The table that follows gives calculated values of estimated Vickers hardness, longitudinal speed of sound and band gap for 18 crystals that contain aluminium. All calculations were run in the unnamed code with r2SCAN.

```
crystal               estimated Vickers hardness (GPa)  longitudinal speed of sound (km/s)  band gap (eV)
AlIn3Sb3As (R3m)                                  3.93                                4.00          0.390
AlGaInSb3 (Cm)                                    4.43                                4.18          0.684
AlGa2In3P6 (P31m)                                 6.31                                5.60          1.422
AlInP2 (I-42d)                                    6.41                                6.07          1.995
AlGaIn2P4 (Cm)                                    6.49                                5.76          1.655
AlAs (wurtzite)                                   6.61                                6.02          2.130
Al2GaInP4 (Pm)                                    7.00                                6.46          1.640
Al4As3P (Amm2)                                    7.04                                6.46          1.663
Al5InP6 (P31m)                                    7.11                                7.26          2.193
AlGaAsP (I2_12_12_1)                              7.58                                6.17          1.791
AlAs (Pa-3)                                       7.59                                5.92          0.798
Al5AsP3N (Imm2)                                   8.44                                7.80          1.586
AlIn3N4 (P3m1)                                    9.73                                6.20          0.586
Al2PN (P-4m2)                                    11.11                                9.06          0.000
AlGaPN (P222_1)                                  11.17                                7.60          0.000
Al2GaIn3N6 (P31m)                                11.91                                6.81          1.178
AlGa3In2N6 (P31m)                                13.73                                6.99          1.658
Al3Ga2InN6 (P31m)                                16.31                                8.18          2.625
```

No crystal in the table exceeds Al3Ga2InN6 in estimated Vickers hardness (16.31 GPa), and none falls below AlIn3Sb3As (3.93 GPa). The table shows a general tendency for the longitudinal speed of sound to rise with the estimated Vickers hardness, even if individual crystals depart from it. The tendency is not without exceptions. Thus AlAs (Pa-3) has a higher estimated Vickers hardness than Al2GaInP4 (7.59 GPa against 7.00 GPa), yet its longitudinal speed of sound is lower: 5.92 km/s compared with 6.46 km/s. The 7 crystals that contain nitrogen have a mean estimated Vickers hardness of 11.77 GPa, compared with 6.41 GPa for the rest.